## Table of density and volume per atom: crystals of space group P6_3/mmc

Below are calculated values of the density and volume per atom for 14 crystals of space group P6_3/mmc. The method throughout was PET-OMat-S, run in UPET.

| crystal | density (g/cm³) | volume per atom (Å³) |
|---|---|---|
| SiGe | 3.81 | 21.942 |
| CoRe3 | 18.53 | 13.838 |
| Co3Ni | 9.07 | 10.776 |
| Mg3Ir | 5.86 | 18.791 |
| Zr2AlN | 5.60 | 16.575 |
| Co3Ir | 12.99 | 11.797 |
| AlAgO2 | 6.10 | 11.359 |
| V2AlC | 4.87 | 12.019 |
| NbP | 5.24 | 19.614 |
| TiCoSn | 7.95 | 15.702 |
| Fe3Re | 12.82 | 11.453 |
| KS | 1.38 | 42.862 |
| LiS | 1.98 | 16.391 |
| SrZrTe3 | 5.52 | 33.788 |

The largest volume per atom in the table belongs to KS (42.862 Å³), and the smallest to Co3Ni (10.776 Å³). Where the density is higher, the volume per atom is mostly smaller, though not in every case.

It does not hold for CoRe3 against AlAgO2: density 18.53 g/cm³ against 6.10 g/cm³, but volume per atom 13.838 Å³ against 11.359 Å³, so the volume per atom of CoRe3 is larger. CoRe3 takes up more volume per atom than AlAgO2 but its atoms average 154 u against 42 u. The heavier atoms are what make CoRe3 the denser crystal. Although the density of Zr2AlN (5.60 g/cm³) is close to that of SrZrTe3 (5.52 g/cm³), the volume per atom is quite different, 16.575 Å³ for Zr2AlN and 33.788 Å³ for SrZrTe3.